# Refractive index, shear modulus and heat capacity at 300 K across crystals that contain zirconium

The table lists the refractive index, shear modulus and heat capacity at 300 K of 7 crystals that contain zirconium, calculated with PBEsol in VASP 6.6.1.

| crystal | structure | long-wavelength refractive index | shear modulus (GPa) | isobaric heat capacity at 300 K (J/(K·mol of atoms)) |
|---|---|---|---|---|
| ZrSnS4 | I-4 | 2.5 | 6 | 22.8 |
| BaZrO3 | I4/mcm | 2.2 | 78 | 21.2 |
| Ba2ZrTiO6 | Fm-3m | 2.4 | 105 | 21.0 |
| ZrSO | P2_13 | 2.8 | 55 | 20.7 |
| ZrTi3O8 | C222 | 2.5 | 49 | 18.9 |
| ZrSiO4 | I4_1/amd | 2.0 | 102 | 16.8 |
| ZrHfSi2O8 | I-4m2 | 2.0 | 106 | 16.8 |

Crystals with a higher refractive index mostly have a lower shear modulus. Compare ZrSO with ZrSnS4: ZrSO has the higher refractive index (2.8 versus 2.5) but the higher shear modulus (55 GPa versus 6 GPa).